# Table of distance to the site's neighbours, change in volume per atom and maximum gap near the Fermi level for point defects in crystals that contain zinc

Here we compare 11 point defects in crystals that contain zinc. For each one the table gives the distance to the site's neighbours, change in volume per atom and maximum gap near the Fermi level. The values come from r2SCAN calculations in the unnamed plane-wave code.

\begin{tabular}{lrrrrr}
\hline
crystal & crystal structure & defect & mean distance to neighbours (Å) & change in volume (\%) & max. gap near the Fermi level (eV) \\
\hline
Zn3Al2Se6 & R3 & 16.7\% In & 2.7519 & 4.408 & 1.504 \\
CaZn3O4 & R3m & 6.25\% F & 2.1818 & 1.946 & 1.430 \\
ZnGeO3 & R3c & Se-doped, cell of 40 atoms & 2.2714 & 5.209 & 1.366 \\
MgZnO2 & P3m1 & 2.78\% N & 1.9989 & 0.176 & 1.195 \\
ZnCd4Te4Se & I-4m2 & In-doped, cell of 50 atoms & 2.8895 & 0.819 & 0.969 \\
Zn3Cd2Te2S3 & R3m & Cl-doped, cell of 40 atoms & 2.6908 & -0.001 & 0.764 \\
ZnHg2Te3 & C2 & Li-doped, cell of 24 atoms & 2.7630 & -3.467 & 0.737 \\
Zn3P2 & P4\_2/nmc & Cd-doped, cell of 40 atoms & 2.5965 & 1.386 & 0.653 \\
ZnSiN2 & R3m & O-doped, cell of 28 atoms & 2.0261 & 1.868 & 0.477 \\
ZnSnP2 & I-42d & W-doped, cell of 32 atoms & 2.3676 & -1.114 & 0.398 \\
Cu2ZnSnSe4 & I-4 & 20\% Ir & 2.3931 & -1.556 & 0.337 \\
\hline
\end{tabular}

The table shows a trend. The maximum gap near the Fermi level is usually larger in crystals whose change in volume per atom is larger. An exception is O-doped ZnSiN2 against MgZnO2 with 2.78% N. Its change in volume per atom is larger (1.868 % against 0.176 %), yet its maximum gap near the Fermi level is smaller (0.477 eV against 1.195 eV). Cd-doped Zn3P2 and Cl-doped Zn3Cd2Te2S3 also break the trend. Cd-doped Zn3P2 has the larger change in volume per atom, 1.386 % against -0.001 %. Yet its maximum gap near the Fermi level is smaller than that of Cl-doped Zn3Cd2Te2S3, 0.653 eV against 0.764 eV. The mean change in volume per atom is -0.883 % for the 3 crystals that contain tellurium and 1.540 % for all others.